For 13 crystals that contain sulfur, the bulk modulus, formation energy and elastic constant C11 were calculated with PBEsol+D3(BJ), using SIESTA. The results are collected in the table that follows.

| crystal | structure | bulk modulus (GPa) | formation energy (eV/atom) | C11 (GPa) |
|---|---|---|---|---|
| Cs4SeS4 | P-43m | 20 | -0.987 | 37 |
| In2SeS | R3m | 36 | -0.538 | 73 |
| Al2SeS | R3m | 38 | -0.774 | 105 |
| Ga2SeS | P-6m2 | 40 | -0.653 | 105 |
| GaInS2 | R3m | 41 | -0.686 | 97 |
| Li2CdSnS4 | I-42m | 45 | -1.030 | 63 |
| Mg4CdTeS4 | R3m | 54 | -1.203 | 78 |
| Mg4CdSe3S2 | I-4m2 | 54 | -1.174 | 80 |
| MgHg3Se2S2 | R3m | 60 | -0.523 | 79 |
| Zn5Te2S3 | I-4m2 | 67 | -0.478 | 113 |
| Zn4CdSe3S2 | I-4m2 | 74 | -0.589 | 113 |
| Zn4SeS3 | P-43m | 80 | -0.706 | 108 |
| LiCuS | half-Heusler | 84 | -0.829 | 138 |

There is a general tendency for the elastic constant C11 to be higher where the bulk modulus is higher. The tendency does not hold everywhere. For Mg4CdTeS4, the bulk modulus is 54 GPa, above the 38 GPa of Al2SeS, but the elastic constant C11 of Mg4CdTeS4, 78 GPa, is lower than that of Al2SeS, 105 GPa. Among these crystals, LiCuS has the highest elastic constant C11, at 138 GPa, and Cs4SeS4 the lowest, at 37 GPa. A mean elastic constant C11 of 111 GPa is found for the 3 entries that contain zinc, compared with 86 GPa for the rest.